# Crystals of space group Cmc2_1 that contain nitrogen: band gap and formation energy

This table gives calculated band gap and formation energy for 6 crystals of space group Cmc2_1 that contain nitrogen. The calculations used PBEsol and were run in VASP 6.6.1. Unlike the other columns, the mean atomic mass needs no calculation. The formula gives it.

```
crystal  band gap (eV)  formation energy (eV/atom)  mean atomic mass (u)
Al2BN3           4.544                     -1.3192                    18
YGa2N3           2.434                     -0.9300                    45
TaNb2N5          0.839                     -1.0726                    55
RuMo2N3          0.000                     -0.3027                    56
In3P2N           0.271                     -0.0969                    70
ZrW2N3           0.000                     -0.8132                    83
```

On the whole, the mean atomic mass drops as the band gap rises, though not in every case. Compare In3P2N and RuMo2N3. The band gap is 0.271 eV for In3P2N and 0.000 eV for RuMo2N3, so In3P2N has the larger band gap. Still, its mean atomic mass of 70 u is higher than the 56 u of RuMo2N3.